**Calculated maximum atomic spin moment, mean nearest-neighbour distance and density for crystals that contain manganese**

This entry collects maximum atomic spin moment, mean nearest-neighbour distance and density of 10 crystals that contain manganese. We calculated everything with PBE, using CP2K. For the mean atomic mass, the formula is all we need, so it isn't a result of the calculations.

```
crystal     structure  max. spin moment of an atom (μB)  mean nearest-neighbour distance (Å)  mean atomic mass (u)  density (g/cm³)
MnAl3O6            R3                               3.9                                 1.89                    23             4.21
Mn5O8            C2/m                               4.5                                 1.91                    31             4.85
MnSnO3            R3c                               4.7                                 2.09                    44             5.96
Ta2MnSnO8        C2/m                               4.8                                 1.88                    55             6.04
MnCo        CsCl type                               3.1                                 2.47                    57             8.15
MnCdS2          P-3m1                               4.7                                 2.66                    58             4.93
Rb2MnSe2         Ibam                               4.7                                 2.97                    77             3.66
Mn2TeSe          P3m1                               4.9                                 2.63                    79             4.44
MnAg2Sn       Heusler                               4.4                                 2.92                    97             8.43
MnPt3      Cu3Au type                               4.2                                 2.78                   160            17.49
```

On the whole, crystals with a higher mean atomic mass also have a larger mean nearest-neighbour distance, though not every pair follows this. Ta2MnSnO8 and Mn5O8 don't fit this. The mean atomic mass of Ta2MnSnO8 is higher (55 u vs. 31 u), but its mean nearest-neighbour distance of 1.88 Å is smaller than the 1.91 Å of Mn5O8.

MnPt3 and Rb2MnSe2 are another exception: MnPt3 has the higher mean atomic mass (160 u against 77 u), yet its mean nearest-neighbour distance is smaller than that of Rb2MnSe2 (2.78 Å against 2.97 Å). Rb2MnSe2 comes out with the largest mean nearest-neighbour distance, 2.97 Å. The smallest mean nearest-neighbour distance belongs to Ta2MnSnO8, at 1.88 Å.